Elemental crystals compared by density, Fermi velocity and mean nearest-neighbour distance

VASP 6.6.1 calculations with r2SCAN gave the density, Fermi velocity and mean nearest-neighbour distance of the 15 elemental crystals in the table.

| crystal | structure | density (g/cm³) | mean Fermi velocity (×10⁵ m/s) | mean nearest-neighbour distance (Å) |
|---|---|---|---|---|
| V | fcc | 6.1 | 3.6 | 2.69 |
| Tl | hcp | 11.2 | 11.3 | 3.45 |
| Ba | fcc | 3.4 | 2.2 | 4.55 |
| Hg | P6/mmm | 12.1 | 10.3 | 3.16 |
| Pb | I4_1/amd | 10.7 | 12.6 | 3.21 |
| Cu | P6_3/mmc | 9.2 | 10.3 | 2.53 |
| Au | I4/mmm | 18.4 | 14.6 | 2.87 |
| Mo | fcc | 10.0 | 5.6 | 2.82 |
| Sc | bcc | 3.0 | 2.4 | 3.20 |
| Rh | I4/mmm | 12.1 | 5.7 | 2.66 |
| Ir | bcc | 21.4 | 5.7 | 2.69 |
| Pd | I4/mmm | 11.7 | 4.3 | 2.71 |
| Au | fcc | 18.6 | 14.2 | 2.92 |
| Ga | bcc | 6.4 | 17.5 | 2.86 |
| Au | bcc | 18.6 | 14.6 | 2.84 |

No consistent trend links mean nearest-neighbour distance and density in these data. The mean nearest-neighbour distance ranges from 2.53 Å for Cu to 4.55 Å for Ba. Although Pb and Sc almost match in mean nearest-neighbour distance, at 3.21 Å and 3.20 Å, their densities differ clearly, at 10.7 g/cm³ and 3.0 g/cm³.